This table lists the band gap and maximum instantaneous d-shell moment of 7 crystals that contain silicon, calculated with PBEsol+DMFT in w2dynamics. Before these calculations, all structures had been relaxed with HSE06. The calculations assume a paramagnet at 600 K. No calculation is needed for the mean atomic mass, since the formula fixes it.

| crystal | structure | band gap (eV) | max. instantaneous moment of a d shell (μB) | mean atomic mass (u) |
|---|---|---|---|---|
| MgMnCu4Si2S8 | Pm | 2.17 | 4.8 | 40 |
| NbCoSi | half-Heusler | 0.82 | 1.7 | 60 |
| RuSi | P2_13 | 0.21 | 1.4 | 65 |
| FeSi | P2_13 | 0.00 | 1.6 | 42 |
| MnCuAgSiTe4 | I-4 | 1.09 | 4.9 | 96 |
| MnCu2SiS4 | Pmn2_1 | 2.31 | 4.8 | 42 |
| ZrMnIrSi | F-43m | 0.34 | 1.7 | 92 |

Crystals with a larger band gap tend to have a larger maximum instantaneous d-shell moment as well. MnCu2SiS4 and MnCuAgSiTe4 go against the trend. With 2.31 eV against 1.09 eV, MnCu2SiS4 has the larger band gap, yet its maximum instantaneous d-shell moment of 4.8 μB is smaller than the 4.9 μB of MnCuAgSiTe4. For the 3 crystals that contain copper, the mean maximum instantaneous d-shell moment comes to 4.8 μB. The remaining crystals average 1.6 μB.